### Net spin moment per atom, degree of spin polarisation near the Fermi level, density and mean nearest-neighbour distance in crystals of space group Pmm2

This table gives net spin moment per atom, degree of spin polarisation near the Fermi level, density and mean nearest-neighbour distance for 8 crystals of space group Pmm2, all values calculated with PBE in VASP.

| crystal | net moment per atom (μB) | degree of spin polarisation (%) | density (g/cm³) | mean nearest-neighbour distance (Å) |
|---|---|---|---|---|
| MnAuIr2 | 0.779 | 1.98 | 17.4 | 2.657 |
| Ti2NbAl3Co2 | 0.159 | 13.22 | 5.5 | 2.590 |
| MnFe2Au | 2.204 | 46.65 | 10.8 | 2.563 |
| Fe2Ni3Pd2Pt | 1.146 | 61.01 | 11.1 | 2.551 |
| Co3Ir | 1.276 | 19.46 | 12.9 | 2.524 |
| Co7W | 1.084 | 35.41 | 10.8 | 2.473 |
| RuWCN | 0.093 | 0.69 | 12.6 | 2.159 |
| TaVCN | 0.029 | 4.80 | 10.5 | 2.158 |

A larger net spin moment per atom tends to go with a higher degree of spin polarisation near the Fermi level. Although the net spin moment per atom of MnAuIr2 is larger than that of Ti2NbAl3Co2 (0.779 μB against 0.159 μB), its degree of spin polarisation near the Fermi level is lower (1.98 % against 13.22 %). MnFe2Au has the largest net spin moment per atom in the table, at 2.204 μB, and TaVCN the smallest, at 0.029 μB.